## Band gaps of crystals of space group I-4m2

The table lists the band gaps of 6 crystals of space group I-4m2, calculated with LDA in Elk. Before these calculations, the structures had been relaxed with r2SCAN. No calculation is needed for the mean atomic mass, which follows from the formula.

| crystal | band gap (eV) | mean atomic mass (u) |
|---|---|---|
| Al2GaP3 | 1.461 | 36.10 |
| Al2InAs3 | 0.830 | 65.59 |
| Al2InP3 | 1.449 | 43.62 |
| Al2GaSb3 | 0.562 | 81.49 |
| SiGe2 | 0.433 | 57.78 |
| Al2InSb3 | 0.547 | 89.01 |

The mean atomic mass tends to be lower where the band gap is larger. Al2GaSb3 and SiGe2 go against this. Al2GaSb3 has the larger band gap (0.562 eV against 0.433 eV), yet its mean atomic mass is higher: 81.49 u against 57.78 u. The band gap falls step by step along Al2InP3 1.449 eV, Al2InAs3 0.830 eV, Al2InSb3 0.547 eV, where one element is replaced by the next in its group.